The table below gives the layer spacing and mean nearest-neighbour distance of 9 sheets that contain phosphorus, calculated with PET-MAD-S 1.6+D3(BJ) in UPET 0.3.1.

| crystal | form | layer spacing (Å) | mean nearest-neighbour distance (Å) |
|---|---|---|---|
| As5P | 2 layers | 5.545 | 2.400 |
| Ti2AsPCl2 | 2 layers | 5.928 | 2.442 |
| As4P3Br3 | 2 layers | 5.994 | 2.480 |
| MoPBr | 4 layers | 6.359 | 2.480 |
| ZnPS3 | 2 layers | 6.453 | 2.131 |
| Be2PI | 2 layers | 6.658 | 2.186 |
| Zn2PI | parallel, I over I | 7.062 | 2.395 |
| SiP2 | 2 layers | 7.135 | 2.247 |
| AgBiPCl | 2 layers | 7.199 | 2.654 |

The largest mean nearest-neighbour distance in the table belongs to AgBiPCl (2.654 Å). The smallest mean nearest-neighbour distance belongs to ZnPS3 (2.131 Å). Within this set, knowing the mean nearest-neighbour distance of a crystal says little about its layer spacing. As5P and Zn2PI have almost the same mean nearest-neighbour distance (2.400 Å and 2.395 Å) but a clearly different layer spacing (5.545 Å and 7.062 Å).